Screening films that contain tellurium by ionisation energy and band gap

The ionisation energy and band gap shown below for 8 films that contain tellurium were calculated with LDA, with every run done in VASP. The crystal structures used here had been relaxed beforehand with PBEsol.

```
crystal,crystal structure,film,ionisation energy (eV),band gap (eV)
TaAlTeO3(001),–,"10 Å, Te at the surface",4.760,0.18
Ag2SnTe3(100),Imm2,4.6 Å,5.014,0.61
GeSnTeS(11-20),R3m,4.1 Å,5.022,0.96
Ge2TeS(010),Cm,8.0 Å,5.030,0.71
ZrInAgTe3(010),P2_1/m,8.2 Å,5.196,0.68
CdTe(10-10),wurtzite,4.0 Å,5.517,1.70
Cd5Te4Se(010),R3m,9.1 Å,5.522,1.29
Mg5Zn5Te6Se4(110),–,"11 Å, Se at the surface",5.718,1.62
```

Sorting the table by band gap shows the ionisation energy mostly increasing along with it. The rule does not hold for every pair. Although GeSnTeS(11-20) has the larger band gap (0.96 eV, compared with 0.68 eV for ZrInAgTe3(010)), its ionisation energy of 5.022 eV is lower than the 5.196 eV of ZrInAgTe3(010).